Table of distance to the site's neighbours and change in volume per atom for point defects in crystals that contain gallium

This table lists the distance to the site's neighbours and change in volume per atom of 9 point defects in crystals that contain gallium, as calculated with PBEsol in GPAW.

| crystal | crystal structure | defect | mean distance to neighbours (Å) | change in volume (%) |
|---|---|---|---|---|
| GaCuSe2 | I-42d | 10% Si | 2.42 | 0.3 |
| GaAs | wurtzite | Al-doped, cell of 36 atoms | 2.46 | 0.0 |
| AgGaS2 | I-42d | Ge-doped, cell of 32 atoms | 2.49 | 0.8 |
| Ga5Pd | I4/mcm | Ni-doped, cell of 24 atoms | 2.57 | -1.8 |
| AlGaIn2As4 | R3m | Cd-doped, cell of 32 atoms | 2.59 | 0.8 |
| Ga2SbAs | R3m | Se-doped, cell of 28 atoms | 2.61 | 1.3 |
| Al3Ga2SbAs4 | R3m | Sn-doped, cell of 30 atoms | 2.72 | 2.2 |
| LiGaTe2 | I-42d | Ge-doped, cell of 40 atoms | 2.73 | 0.6 |
| AlGaSbAs | Pmm2 | Pb-doped, cell of 32 atoms | 2.82 | 2.5 |

The largest change in volume per atom in the table belongs to Pb-doped AlGaSbAs (2.5 %), the smallest to Ni-doped Ga5Pd (-1.8 %). Where the change in volume per atom is larger, the distance to the site's neighbours tends to be larger too. One exception is GaCuSe2 with 10% Si: its change in volume per atom is larger than that of Ni-doped Ga5Pd (0.3 % against -1.8 %), yet its distance to the site's neighbours is smaller (2.42 Å against 2.57 Å).